## Results for crystals of space group Imm2: formation energy, density and band gap

Listed are 9 crystals of space group Imm2 with their formation energy, density and band gap, as calculated in VASP with r2SCAN.

```
crystal      formation energy (eV/atom)  density (g/cm³)  band gap (eV)
NaNO2                           -0.9563            2.240           2.78
Al2Ga3Sb4As                     -0.2704            4.928           0.65
GaIn2SbP2                       -0.3311            5.030           0.71
Zr3Ge4Sn2C                       0.2029            5.249           0.00
Cd3Se2S                         -0.7637            5.267           1.14
NaLaZr2O6                       -3.5142            5.406           4.28
TiTaVGe3                        -0.1358            8.126           0.00
HfTi2CN2                        -1.7046            8.277           0.00
Hf2TaC                          -0.1637           13.779           0.00
```

The 3 crystals that contain carbon had a mean band gap of 0.00 eV, the others one of 1.59 eV. In most pairs of crystals, the one with the higher formation energy had the smaller band gap. GaIn2SbP2 and HfTi2CN2 did not fit the tendency. GaIn2SbP2 had the higher formation energy, -0.3311 eV/atom against -1.7046 eV/atom, and still the larger band gap, 0.71 eV against 0.00 eV.